The following table summarises the Poisson's ratio and density of states near the Fermi level obtained so far for 11 crystals of the Cu3Au type. Every value comes from a calculation with r2SCAN, run in GPAW 26.7.0.

\begin{tabular}{lrr}
\hline
crystal & Poisson's ratio & DOS within 0.2 eV of the Fermi level (states/eV per atom) \\
\hline
AgAu3 & 0.4165 & 0.26 \\
TiZn3 & 0.3150 & 0.74 \\
AuPt3 & 0.3950 & 0.97 \\
GaFe3 & 0.3404 & 0.39 \\
Cs3Sr & 0.3226 & 1.20 \\
LuGa3 & 0.2585 & 0.36 \\
NbZn3 & 0.2538 & 0.33 \\
Au3Pd & 0.4255 & 0.29 \\
YPd3 & 0.3146 & 0.39 \\
NbIr3 & 0.2300 & 0.35 \\
NaPb3 & 0.3486 & 0.48 \\
\hline
\end{tabular}

The density of states near the Fermi level ranges from 0.26 states/eV per atom for AgAu3 up to 1.20 states/eV per atom for Cs3Sr. No consistent trend links the Poisson's ratio to the density of states near the Fermi level across these crystals.